Results for crystals that contain palladium: mean nearest-neighbour distance and density

The table lists mean nearest-neighbour distance and density for 8 crystals that contain palladium, calculated with HISS in the unnamed code. Unlike the other columns, the mean atomic mass comes from the formula and was not calculated.

```
crystal           mean nearest-neighbour distance (Å)  density (g/cm³)  mean atomic mass (u)
PdPtSi2 (Pmn2_1)                                 2.41           10.159                    89
PdSe2 (Pa-3)                                     2.42            7.361                    88
PdPt2 (I4/mmm)                                   2.75           18.483                   166
Pd3PtSi4 (Pm)                                    2.42            8.939                    78
PdSi2 (Pnnm)                                     2.38            5.810                    54
Pd3Ge (I4/mcm)                                   2.53           11.041                    98
PdPt3Si4 (Pm)                                    2.41           11.364                   100
Ta2Pd5Ir5 (P2/c)                                 2.68           17.484                   155
```

For the mean nearest-neighbour distance, the two ends of the table are PdSi2 at 2.38 Å and PdPt2 at 2.75 Å. Crystals with a larger mean nearest-neighbour distance mostly have a higher mean atomic mass as well.

PdSe2 and PdPt3Si4 go against this. The mean nearest-neighbour distance is 2.42 Å for PdSe2 and 2.41 Å for PdPt3Si4, while the mean atomic mass is 88 u for PdSe2 and 100 u for PdPt3Si4, so PdSe2 has the lower mean atomic mass despite its larger mean nearest-neighbour distance. The same happens for Pd3PtSi4 and PdPtSi2. Although Pd3PtSi4 has the larger mean nearest-neighbour distance of the two (2.42 Å for Pd3PtSi4, 2.41 Å for PdPtSi2), its mean atomic mass is lower, with 78 u against 89 u for PdPtSi2.